Here we compare 6 point defects in crystals that contain sulfur by their distance to the site's neighbours and substitution energy. Every value comes from a SevenNet-l3i5 calculation in SevenNet 0.13.0.

| crystal | crystal structure | defect | mean distance to neighbours (Å) | substitution energy (eV) |
|---|---|---|---|---|
| MgSnP2S6 | – | Si-doped, sheet, cell of 30 atoms | 2.15 | -0.92 |
| Zn6SeS5 | P3m1 | B-doped, cell of 36 atoms | 2.00 | 2.12 |
| PtSn2Se2S4 | – | P-doped, sheet, cell of 27 atoms | 2.42 | 0.61 |
| CuBS2 | I-42d | O-doped, cell of 32 atoms | 1.42 | -1.66 |
| CdS | rock salt | Zn-doped, cell of 32 atoms | 2.72 | 0.07 |
| KLuS2 | C2/m | Cl-doped, −1.5% biaxial strain in the (10-10) plane, cell of 36 atoms | 2.86 | -0.30 |

Knowing the substitution energy of a crystal here tells us little about its distance to the site's neighbours. The distance to the site's neighbours ranges from 1.42 Å for O-doped CuBS2 up to 2.86 Å for Cl-doped KLuS2.

The defects carry no charge. Their energies treat atoms as exchanged with the pure elements.